The table lists 12 crystals of space group R3 together with their band gap and volume per atom. All values were calculated with vdW-DF-C09 in SIESTA.

```
crystal,band gap (eV),volume per atom (Å³)
Ir4Si3Ge,0.000,13.741
Li2TaNbO6,3.399,10.577
KV2HO6,2.193,12.292
Na2TaNbO6,2.545,11.897
Ru4Si3Ge,0.178,13.431
NaLiNb2O6,2.997,11.365
Ge3Sn3N8,0.805,13.063
Ni4Si3Ge,0.000,11.749
LaLuAl2O6,4.860,10.543
Ga2InAs3,0.000,25.162
Ga2InSb3,0.000,31.241
Ga2InP3,0.828,22.412
```

Two crystals can match in the volume per atom and still differ in the band gap. For Na2TaNbO6 and Ni4Si3Ge the volumes per atom are 11.897 Å³ and 11.749 Å³. The band gaps are 2.545 eV and 0.000 eV. There is a general trend between the volume per atom and the band gap. It is not strict, but a larger volume per atom mostly means a smaller band gap. An exception to the trend: Ga2InP3 has a larger volume per atom than Ni4Si3Ge (22.412 Å³ against 11.749 Å³), but a larger band gap (0.828 eV against 0.000 eV).